For this exercise we took 16 crystals of space group P4/mmm and calculated their elastic constant C33, elastic constant C44 and shear modulus with PET-OMat-S, using UPET 0.3.1. The results are in the table.

| crystal | C33 (GPa) | C44 (GPa) | shear modulus (GPa) |
|---|---|---|---|
| LiBi | 49.4 | 4.9 | 8 |
| Al6CoPtRu4 | 311.9 | 108.2 | 95 |
| InAg6Sn | 80.8 | 23.7 | 13 |
| Zr2NiAg | 155.4 | 39.7 | 22 |
| Nb3Co12W | 313.2 | 155.6 | 116 |
| PdRuSi4 | 163.5 | 23.8 | 18 |
| SrLi4Se2I2 | 29.6 | 7.8 | 11 |
| MnGa2Cu | 144.4 | 47.9 | 46 |
| Mn2AuSi | 120.0 | 70.9 | 36 |
| YAlN2 | 341.3 | 144.8 | 135 |
| NiAg | 152.7 | 73.6 | 45 |
| Al5Fe3 | 214.8 | 136.5 | 104 |
| La2In8Co | 95.1 | 29.4 | 31 |
| SnPbSe2 | 113.8 | 12.3 | 23 |
| MnFe2Ni2 | 243.1 | 125.7 | 83 |
| TiCrN2 | 480.1 | 104.8 | 133 |

Looking down the shear modulus column, we found the largest value for YAlN2 (135 GPa) and the smallest for LiBi (8 GPa). The shear modulus and the elastic constant C44 tended to move together. Crystals whose shear modulus was higher mostly had an elastic constant C44 that was higher. The trend did not hold for every pair. SnPbSe2 had the higher shear modulus (23 GPa against 18 GPa), yet its elastic constant C44 (12.3 GPa) was lower than that of PdRuSi4 (23.8 GPa). Averaged over the 3 crystals that contain aluminium, the shear modulus was 111 GPa. Averaged over the others, it was 45 GPa.